## Films with (101) faces: electron affinity and surface energy

The table below lists the electron affinity and surface energy of 10 films with (101) faces, all calculated with PBEsol in the unnamed code.

| crystal | crystal structure | film | electron affinity (eV) | surface energy (J/m²) |
|---|---|---|---|---|
| Bi2TeO2(101) | I4/mmm | 11.4 Å | 3.38 | 0.51 |
| BeO(101) | P4_2/mnm | 9.3 Å | 1.67 | 1.78 |
| ZnGa2S4(101) | I-42m | 13.9 Å | 4.34 | 0.62 |
| ZrO2(101) | P4_2/nmc | 8.8 Å | 3.17 | 1.16 |
| TiO2(101) | I4_1/amd | 7.0 Å | 4.85 | 0.52 |
| GeO2(101) | P4_12_12 | 4.1 Å | 4.79 | 0.34 |
| ZrSiO4(101) | I4_1/a | 12.9 Å | 2.26 | 1.64 |
| LaNbO4(101) | I4_1/a | 14.6 Å | 1.28 | 0.96 |
| Ba3Lu2O6(101) | I4/mmm | 4.2 Å | 1.51 | 0.68 |
| CaWO4(101) | I4_1/a | 14.2 Å | 2.00 | 0.62 |

In most cases, the crystals with a larger electron affinity show a lower surface energy. Exceptions exist. Take ZrSiO4(101): its electron affinity, 2.26 eV, is larger than that of Ba3Lu2O6(101), 1.51 eV. Yet its surface energy, 1.64 J/m², is higher than that of Ba3Lu2O6(101), 0.68 J/m².